# Crystals that contain germanium: densities of states near the Fermi level

Listed are 12 crystals that contain germanium and their densities of states near the Fermi level. The calculations used WC and were carried out in FLEUR. The crystal structures were relaxed beforehand with PBEsol. The mean atomic mass comes from the formula alone, not from the calculations.

```json
[
  {"crystal": "SmCrGe3 (P6_3/mmc)", "mean atomic mass (u)": 84.05, "DOS within 0.2 eV of the Fermi level (states/eV per atom)": 2.104},
  {"crystal": "TaNiSiGe (Pmn2_1)", "mean atomic mass (u)": 85.09, "DOS within 0.2 eV of the Fermi level (states/eV per atom)": 0.674},
  {"crystal": "Pd3Ir3Si2Ge (P-6)", "mean atomic mass (u)": 113.86, "DOS within 0.2 eV of the Fermi level (states/eV per atom)": 0.663},
  {"crystal": "Mn3Ge2Sn (P6/mmm)", "mean atomic mass (u)": 71.46, "DOS within 0.2 eV of the Fermi level (states/eV per atom)": 0.484},
  {"crystal": "SrCd2Ge2 (I4/mmm)", "mean atomic mass (u)": 91.54, "DOS within 0.2 eV of the Fermi level (states/eV per atom)": 0.407},
  {"crystal": "Ta2Nb2Si3Ge (Pm)", "mean atomic mass (u)": 88.07, "DOS within 0.2 eV of the Fermi level (states/eV per atom)": 0.403},
  {"crystal": "NiPtSiGe (Pm)", "mean atomic mass (u)": 88.62, "DOS within 0.2 eV of the Fermi level (states/eV per atom)": 0.260},
  {"crystal": "Ni3Pd3Si2Ge (P-6)", "mean atomic mass (u)": 69.35, "DOS within 0.2 eV of the Fermi level (states/eV per atom)": 0.247},
  {"crystal": "PtGe (Pnma)", "mean atomic mass (u)": 133.86, "DOS within 0.2 eV of the Fermi level (states/eV per atom)": 0.245},
  {"crystal": "GePb2C (P-4m2)", "mean atomic mass (u)": 124.76, "DOS within 0.2 eV of the Fermi level (states/eV per atom)": 0.235},
  {"crystal": "MoSiGe (I4mm)", "mean atomic mass (u)": 65.55, "DOS within 0.2 eV of the Fermi level (states/eV per atom)": 0.129},
  {"crystal": "SiGe2Sn (P3m1)", "mean atomic mass (u)": 73.01, "DOS within 0.2 eV of the Fermi level (states/eV per atom)": 0.063}
]
```

- The density of states near the Fermi level is highest for SmCrGe3, at 2.104 states/eV per atom, and lowest for SiGe2Sn, at 0.063 states/eV per atom.
- The density of states near the Fermi level does not follow the mean atomic mass in any consistent way here.
- Compare SmCrGe3 and TaNiSiGe. Their mean atomic masses nearly match at 84.05 u and 85.09 u, while their densities of states near the Fermi level are 2.104 states/eV per atom and 0.674 states/eV per atom.